## Calculated volume per atom and density for crystals of space group C2/m that contain antimony

Using VASP 6.6.1 with PBEsol, we calculated the volume per atom and density for 9 crystals of space group C2/m that contain antimony. The table shows what came out. The column with the mean atomic mass needs no calculation, since the formula fixes it.

| crystal | volume per atom (Å³) | mean atomic mass (u) | density (g/cm³) |
|---|---|---|---|
| Cs2BiSbTe4 | 38.961 | 138.37 | 5.9 |
| KSb2 | 35.906 | 94.21 | 4.4 |
| BiSbTe2Se2 | 32.098 | 123.98 | 6.4 |
| Ga2SbAs | 25.832 | 84.03 | 5.4 |
| NbSb2 | 22.156 | 112.14 | 8.4 |
| MnSbS2Br | 21.958 | 64.14 | 4.9 |
| Ru3OsSb8 | 21.073 | 122.29 | 9.6 |
| AlFeSb2O6 | 11.006 | 42.23 | 6.4 |
| Li3Mn3SbO8 | 10.434 | 29.03 | 4.6 |

As a rule of thumb for this table, the mean atomic mass is higher in crystals whose volume per atom is larger. Ga2SbAs and Ru3OsSb8 go against this. Although Ga2SbAs has the larger volume per atom of the two, 25.832 Å³ against 21.073 Å³, its mean atomic mass is lower, 84.03 u against 122.29 u.